The workflow computed lattice parameter a, basal-plane lattice thermal conductivity at 300 K, bulk modulus and elastic constant C11 for 7 crystals of space group R3m that contain tellurium. It used PET-OMAD-S as the method and UPET as the program. The results are collected in the following table.

| crystal | a (Å) | basal-plane lattice thermal conductivity at 300 K (W/(m K)) | bulk modulus (GPa) | C11 (GPa) |
|---|---|---|---|---|
| Cd2TeS | 4.3430 | 4.40 | 47 | 70.9 |
| Mg2Cd2HgTe5 | 4.5848 | 1.99 | 38 | 56.5 |
| Mg2ZnCd2Te5 | 4.5110 | 4.56 | 39 | 59.8 |
| Zn2TeS | 4.0454 | 10.18 | 58 | 100.1 |
| Zn5Te2Se3 | 4.1119 | 10.77 | 56 | 94.7 |
| Mg2BeCd2Te5 | 4.4400 | 3.89 | 40 | 58.5 |
| GeTe | 4.1524 | 6.10 | 40 | 88.3 |

The basal-plane lattice thermal conductivity at 300 K ranges from 1.99 W/(m K) for Mg2Cd2HgTe5 to 10.77 W/(m K) for Zn5Te2Se3. In this table, a higher basal-plane lattice thermal conductivity at 300 K tends to go with a higher elastic constant C11. The tendency has exceptions. Mg2ZnCd2Te5 and Cd2TeS are an example of an exception. Although the basal-plane lattice thermal conductivity at 300 K of Mg2ZnCd2Te5 is higher, at 4.56 W/(m K) against 4.40 W/(m K), its elastic constant C11 is lower, at 59.8 GPa against 70.9 GPa. Of the crystals in the table, 4 contain cadmium. Their mean basal-plane lattice thermal conductivity at 300 K is 3.71 W/(m K). For the rest the mean is 9.02 W/(m K).